Using LDA as implemented in GPAW, the maximum zone-centre phonon frequency without LO shift and lattice parameter a of 7 crystals of the CsCl type were calculated. The results are shown below.

```json
[
  {"crystal": "ZnNi", "max. phonon at Γ, no LO shift (cm⁻¹)": 261, "a (Å)": 2.804},
  {"crystal": "TlBr", "max. phonon at Γ, no LO shift (cm⁻¹)": 47, "a (Å)": 3.834},
  {"crystal": "TaRu", "max. phonon at Γ, no LO shift (cm⁻¹)": 142, "a (Å)": 3.117},
  {"crystal": "TlI", "max. phonon at Γ, no LO shift (cm⁻¹)": 37, "a (Å)": 4.059},
  {"crystal": "SrCd", "max. phonon at Γ, no LO shift (cm⁻¹)": 112, "a (Å)": 3.905},
  {"crystal": "ReW", "max. phonon at Γ, no LO shift (cm⁻¹)": 82, "a (Å)": 3.097},
  {"crystal": "MgAu", "max. phonon at Γ, no LO shift (cm⁻¹)": 211, "a (Å)": 3.222}
]
```

Of all entries, ZnNi has the smallest lattice parameter a at 2.804 Å, and TlI the largest at 4.059 Å. In general, the lattice parameter a tends to be smaller where the maximum zone-centre phonon frequency without LO shift is higher, though not in every case. MgAu goes against this trend. Its maximum zone-centre phonon frequency without LO shift is higher than that of ReW, 211 cm⁻¹ against 82 cm⁻¹. Yet its lattice parameter a is larger, 3.222 Å against 3.097 Å.